For 8 crystals of four elements, the table gives the mean nearest-neighbour distance and formation energy as calculated with SevenNet-l3i5 in SevenNet 0.13.0. The mean atomic mass follows from the formula alone and is not a result of the calculations.

| crystal | structure | mean atomic mass (u) | mean nearest-neighbour distance (Å) | formation energy (eV/atom) |
|---|---|---|---|---|
| YNbCoAu | Amm2 | 109.43 | 2.69 | -0.173 |
| K2NaAlF6 | Fm-3m | 24.22 | 2.10 | -3.247 |
| AlFeCoNi | P4mm | 50.11 | 2.43 | -0.352 |
| Hf2Sn2S5O3 | Cm | 66.89 | 2.22 | -1.397 |
| GaInSbAs | I2_12_12_1 | 95.31 | 2.62 | -0.201 |
| VGaGeC | R3m | 51.33 | 2.07 | 0.236 |
| Sc4GeSnTe8 | C222 | 99.43 | 2.92 | -0.837 |
| Ca2SnPbO6 | P4/mmm | 50.21 | 2.22 | -1.750 |

The largest mean nearest-neighbour distance belongs to Sc4GeSnTe8, with 2.92 Å. At the other end, the mean nearest-neighbour distance of VGaGeC is smallest, with 2.07 Å. A larger mean nearest-neighbour distance largely goes together with a higher mean atomic mass, though not for every pair of crystals. The tendency does not hold for AlFeCoNi and VGaGeC. With a mean nearest-neighbour distance of 2.43 Å, AlFeCoNi exceeds VGaGeC (2.07 Å) in this respect, but its mean atomic mass of 50.11 u is lower than that of VGaGeC, which is 51.33 u.